**Volume per atom and formation energy of crystals that contain zinc**

The volume per atom and formation energy given here for 12 crystals that contain zinc are results of PET-OMAD-S calculations run in UPET.

| crystal | volume per atom (Å³) | formation energy (eV/atom) |
|---|---|---|
| Mg2Zn2Te3Se (Pm) | 28.9 | −0.636 |
| ZnPb2TeSe2 (Immm) | 26.2 | −0.381 |
| ZnSnAs2 (Amm2) | 25.1 | −0.113 |
| ZnPbAsP (I2_12_12_1) | 24.8 | 0.047 |
| Y3ZnTl2 (P-3m1) | 24.7 | −0.435 |
| Zn2HgTeS2 (P3m1) | 23.6 | −0.433 |
| CaZn2SbP (Pmmm) | 22.1 | −0.388 |
| ZnGeAsP (P3m1) | 21.2 | −0.126 |
| MgZn (WC type) | 17.7 | 0.006 |
| ZnGa2Pt (P-3m1) | 17.4 | −0.323 |
| TiZnPd2 (P4/mmm) | 14.6 | −0.579 |
| ZnCu2Pd (Heusler) | 12.7 | −0.182 |

No clear trend links the formation energy to the volume per atom here. Among these crystals, the volume per atom is largest for Mg2Zn2Te3Se (28.9 Å³) and smallest for ZnCu2Pd (12.7 Å³).